Below are 6 crystals that contain lead, each with its Fermi velocity, longitudinal speed of sound and Poisson's ratio as calculated with PBEsol in VASP 6.6.1.

| crystal | structure | mean Fermi velocity (×10⁵ m/s) | longitudinal speed of sound (km/s) | Poisson's ratio |
|---|---|---|---|---|
| MgPb3 | Cu3Au type | 7.595 | 2.547 | 0.3782 |
| BaPb | Cmcm | 3.813 | 2.561 | 0.2858 |
| PbTe | WC type | 5.116 | 2.569 | 0.3604 |
| SrPb | Cmcm | 4.469 | 2.834 | 0.2586 |
| RhPb | R-3m | 6.373 | 3.586 | 0.3751 |
| FeRu2Pb | Heusler | 3.728 | 4.920 | 0.3406 |

Crystals with a higher Fermi velocity mostly have a higher Poisson's ratio too. SrPb and FeRu2Pb go against this. SrPb has the higher Fermi velocity, 4.469 ×10⁵ m/s to 3.728 ×10⁵ m/s, while its Poisson's ratio of 0.2586 is lower than the 0.3406 of FeRu2Pb. The Poisson's ratio ranges from 0.2586 for SrPb up to 0.3782 for MgPb3.